# Crystals of space group P6/mmm compared by elastic constant C44 and bulk modulus

Calculations with PBEsol in Quantum ESPRESSO supplied the elastic constant C44 and bulk modulus for the 11 crystals of space group P6/mmm listed here.

| crystal | C44 (GPa) | bulk modulus (GPa) |
|---|---|---|
| Mg3TiB8 | 109 | 176 |
| SrPd5 | 61 | 131 |
| HfB2 | 278 | 264 |
| RbC8 | 5 | 103 |
| CaZn5 | 54 | 75 |
| TiB2 | 276 | 266 |
| LaRu3B2 | 103 | 229 |
| MnB2 | 150 | 283 |
| InNi | 49 | 118 |
| WSe3 | 13 | 61 |
| BaPd5 | 60 | 123 |

Read row by row, the table suggests that the elastic constant C44 mostly follows the bulk modulus upward. The trend fails for MnB2 against HfB2: MnB2 leads in bulk modulus (283 GPa against 264 GPa), but its elastic constant C44 is lower (150 GPa against 278 GPa). The elastic constant C44 ranges from 5 GPa for RbC8 to 278 GPa for HfB2.